**Films with (11-20) faces: net spin moment per atom and work function**

The table covers 8 films with (11-20) faces. Its columns give the net spin moment per atom and work function, as calculated with r2SCAN in VASP. The crystal structures had been relaxed with PBE before these calculations.

| crystal | crystal structure | film | net moment per atom (μB) | work function (eV) |
|---|---|---|---|---|
| LiCrSeS(11-20) | R3m | 5.4 Å | 0.750 | 4.8 |
| CoNiPd(11-20) | P3m1 | 6.6 Å | 1.054 | 4.4 |
| FeCo(11-20) | WC type | 5.0 Å | 2.450 | 4.2 |
| FeNi(11-20) | R-3m | 6.3 Å | 1.882 | 4.1 |
| FePd(11-20) | R-3m | 6.8 Å | 1.760 | 4.3 |
| Ti5Se2S3(11-20) | – | 8 Å, Se at the surface | 0.371 | 3.9 |
| Co2Ir(11-20) | CdI2 type | 6.6 Å | 1.510 | 4.6 |
| AlCoAg(11-20) | P3m1 | 5.6 Å | 0.516 | 4.2 |

LiCrSeS(11-20) has the largest work function in the table (4.8 eV). The smallest belongs to Ti5Se2S3(11-20) (3.9 eV). These crystals show no clear trend in the work function with the net spin moment per atom.